### Volume per atom, density and maximum atomic spin moment of crystals of space group Cmmm that contain molybdenum

For 6 crystals of space group Cmmm that contain molybdenum, volume per atom, density and maximum atomic spin moment were calculated with PBEsol using GPAW. The results are given below.

\begin{tabular}{lrrr}
\hline
crystal & volume per atom (Å³) & density (g/cm³) & max. spin moment of an atom (μB) \\
\hline
RhMoS2O2 & 13.994 & 5.833 & 0.735 \\
Cr2MoO9 & 13.337 & 3.569 & 0.050 \\
MnMo & 13.230 & 9.469 & 1.484 \\
FeMo & 13.198 & 9.549 & 2.033 \\
CoMoSi4 & 12.754 & 5.799 & 0.500 \\
HfTi2MoO8 & 11.109 & 6.205 & 1.266 \\
\hline
\end{tabular}

Of all entries, FeMo has the highest density, 9.549 g/cm³, and Cr2MoO9 the lowest, 3.569 g/cm³. The order by density and the order by maximum atomic spin moment coincide for all entries. For the subset of 3 crystals that contain oxygen, the average density is 5.202 g/cm³. The complementary subset averages 8.272 g/cm³.